Using r2SCAN as implemented in VASP 6.6.1, the volume per atom, formation energy and density were calculated for 13 crystals of space group P-3m1. The results are shown below. The mean atomic mass is taken from the formula, not computed in the calculations.

```
crystal,volume per atom (Å³),formation energy (eV/atom),mean atomic mass (u),density (g/cm³)
Al7InP8,16.6,-0.35,34.47,3.443
NbMo2N3,10.3,-0.74,54.47,8.810
Cs3P2Cl9,30.1,-1.42,55.69,3.069
Ba3Ta2CoO9,13.6,-3.06,65.12,7.928
Ag8OF3,14.7,-0.68,78.00,8.813
Ag3Bi2SbO6,15.1,-0.65,79.94,8.773
GaAuS2,17.9,-0.15,82.70,7.665
Ag3Bi2SbS6,21.9,-0.28,87.97,6.685
HfWN2,10.9,-0.90,97.59,14.923
Lu2GaInSe6,28.0,-1.04,100.83,5.974
Ag3Bi2SbSe6,24.4,-0.28,111.43,7.568
ZnSn2Te3,29.2,-0.23,114.27,6.502
Ag2Au3Pd4Sn3,17.7,-0.23,132.37,12.443
```

Here the volume per atom and the density tend to move in opposite directions. Not every pair follows this. Although Ag3Bi2SbSe6 has a larger volume per atom than Al7InP8 (24.4 Å³ against 16.6 Å³), its density is higher (7.568 g/cm³ against 3.443 g/cm³). Although Ag3Bi2SbSe6 has the larger volume per atom, it is the denser of the two. The reason is that its atoms are heavier on average: 111.43 u against 34.47 u for Al7InP8. When one element is replaced by the one below it, the density does not always change the same way (Ag3Bi2SbO6 8.773 g/cm³, Ag3Bi2SbS6 6.685 g/cm³, Ag3Bi2SbSe6 7.568 g/cm³). In this set, no crystal has a density above that of HfWN2 (14.923 g/cm³), and none has one below that of Cs3P2Cl9 (3.069 g/cm³).